# Table of density of states near the Fermi level and maximum atomic spin moment for point defects in crystals that contain oxygen

The table below lists the density of states near the Fermi level and maximum atomic spin moment of 16 point defects in crystals that contain oxygen, as I calculated them with PBEsol in VASP.

```
crystal      crystal structure                                             defect  DOS within 0.4 eV of the Fermi level (states/eV per atom)  max. spin moment of an atom (μB)
Al2NiO4                 spinel                         Bi-doped, cell of 28 atoms                                                       0.30                              1.46
Al2Co3GeO8                Imm2                         Ni-doped, cell of 28 atoms                                                       0.39                              2.35
Fe3Co3O8                  R-3m  Fe-on-Co antisite (6-fold site), cell of 28 atoms                                                       0.76                              2.22
CaRhO3                    Cmcm                                            5.56% N                                                       0.49                              0.21
Al2CuO4                 spinel                         Ge-doped, cell of 28 atoms                                                       0.47                              0.55
CoO                       R-3m                  Li interstitial, cell of 29 atoms                                                       0.82                              2.26
MnNi3O4                   P2/m                         Fe-doped, cell of 32 atoms                                                       0.39                              4.07
Sr2HfRuO6                 C2/m                                            16.7% N                                                       0.42                              0.78
MnAg2SiO4                P-3m1     25% Pb, +3% biaxial strain in the (0001) plane                                                       0.25                              2.63
SrFeCO2                 P4/mmm                                              25% N                                                       0.43                              2.09
Nd2NiO4                 I4/mmm                                            12.5% N                                                       1.63                              2.56
NiAuO2                   P-4m2                                             25% Cl                                                       0.65                              0.56
NbV2WO8                   Cmm2    W-on-V antisite (site 1 of 2), cell of 24 atoms                                                       0.41                              1.50
Sr3ZrTiRuO9               P3m1                                           16.7% La                                                       0.22                              1.10
Ti2MnFeO6                   R3                         Zr-doped, cell of 40 atoms                                                       0.43                              4.24
FeAgO2                    R-3m                       Ag vacancy, cell of 27 atoms                                                       0.67                              1.15
```

In these data the density of states near the Fermi level shows no clear dependence on the maximum atomic spin moment. Of the crystals listed, Nd2NiO4 with 12.5% N has the highest density of states near the Fermi level (1.63 states/eV per atom) and Sr3ZrTiRuO9 with 16.7% La the lowest density of states near the Fermi level (0.22 states/eV per atom).